### Crystals that contain calcium: band gap and effective electron mass

We ran PBE calculations in FLEUR MaX-R8.1 for 7 crystals that contain calcium. The table shows the resulting band gap and effective electron mass. The relaxed structures come from PBEsol. Mean atomic masses come from the formulas, not from the calculations. These results say nothing about whether all the crystals can be made. Some exist only in calculations.

| crystal | structure | band gap (eV) | mean atomic mass (u) | electron mass (mₑ) |
|---|---|---|---|---|
| BaCaFeH6 | F-43m | 1.253 | 26.6 | 1.38 |
| CaTiO3 | cubic perovskite | 1.928 | 27.2 | 0.55 |
| CaMgZnO3 | P3m1 | 1.906 | 29.6 | 0.30 |
| Ca4S3O | Pm-3m | 2.203 | 34.1 | 0.43 |
| CsCaF3 | cubic perovskite | 7.278 | 46.0 | 0.45 |
| Sr3CaS4 | Pm-3m | 2.389 | 53.9 | 0.41 |
| BaCaHf2O6 | Fm-3m | 3.715 | 63.0 | 0.49 |

CsCaF3 has the largest band gap, at 7.278 eV. BaCaFeH6 has the smallest band gap, at 1.253 eV. A higher mean atomic mass tends to go with a larger band gap. CaMgZnO3 and CaTiO3 break the trend. With 29.6 u, the mean atomic mass of CaMgZnO3 is higher than the 27.2 u of CaTiO3. The band gap of CaMgZnO3 is smaller, though: 1.906 eV against 1.928 eV.